Calculated values of volume per atom and density for crystals of the Cu3Au type

The table lists the volume per atom and density of 7 crystals of the Cu3Au type, calculated with PET-OMat-S in UPET. Unlike the other columns, the mean atomic mass was derived from the chemical formula rather than from the calculations.

| crystal | volume per atom (Å³) | density (g/cm³) | mean atomic mass (u) |
|---|---|---|---|
| Ti3Ni | 15.4 | 5.46 | 51 |
| Ga3Ge | 19.1 | 6.12 | 70 |
| Ag3Rh | 16.8 | 10.54 | 107 |
| PtRh3 | 14.4 | 14.52 | 126 |
| Hf3Cu | 19.5 | 12.74 | 150 |
| MgHg3 | 23.5 | 11.07 | 157 |
| CaHg3 | 26.2 | 10.17 | 160 |

A tendency was seen for the mean atomic mass to be higher in crystals with a larger volume per atom. Compared with PtRh3, Ga3Ge had a larger volume per atom (19.1 Å³ against 14.4 Å³) but a lower mean atomic mass (70 u against 126 u), contrary to the trend. The volume per atom ranged from 14.4 Å³ for PtRh3 to 26.2 Å³ for CaHg3.